For 9 films that contain gallium, the minimum direct gap, electron affinity and mean nearest-neighbour distance were calculated with PBE using VASP. The results are given below.

| crystal | crystal structure | film | minimum direct gap (eV) | electron affinity (eV) | mean nearest-neighbour distance (Å) |
|---|---|---|---|---|---|
| Ga2In3Sb4As(11-20) | R3m | 6.8 Å | 0.60 | 4.35 | 2.6991 |
| Ga3Sb2As(11-20) | P3m1 | 4.3 Å | 1.38 | 3.87 | 2.5449 |
| GaSb(10-10) | wurtzite | 7.6 Å | 0.68 | 4.02 | 2.6521 |
| Ga2In3As2P3(100) | Imm2 | 6.2 Å | 0.88 | 4.63 | 2.5058 |
| GaAlN2(11-20) | R3m | 4.7 Å | 1.36 | 4.03 | 1.8462 |
| AlGaIn2Sb4(010) | Cm | 11.4 Å | 0.58 | 4.03 | 2.7325 |
| Ga4InAs5(100) | Imm2 | 6.2 Å | 0.63 | 4.57 | 2.4985 |
| Li3Al2GaO6(10-10) | P31m | 9.3 Å | 2.02 | 3.87 | 1.7815 |
| AlGa2As2P(010) | Imm2 | 4.0 Å | 1.78 | 3.54 | 2.3696 |

Ga2In3As2P3(100) shows the largest electron affinity, 4.63 eV, while AlGa2As2P(010) shows the smallest electron affinity, 3.54 eV. Where the electron affinity is larger, the minimum direct gap is usually smaller. The tendency does not hold for Ga2In3As2P3(100) and AlGaIn2Sb4(010). Although Ga2In3As2P3(100) has the larger electron affinity, 4.63 eV compared with 4.03 eV, its minimum direct gap of 0.88 eV is larger than the 0.58 eV of AlGaIn2Sb4(010). Although GaSb(10-10) and GaAlN2(11-20) differ little in electron affinity, with 4.02 eV and 4.03 eV, the minimum direct gap is 0.68 eV for GaSb(10-10) and 1.36 eV for GaAlN2(11-20).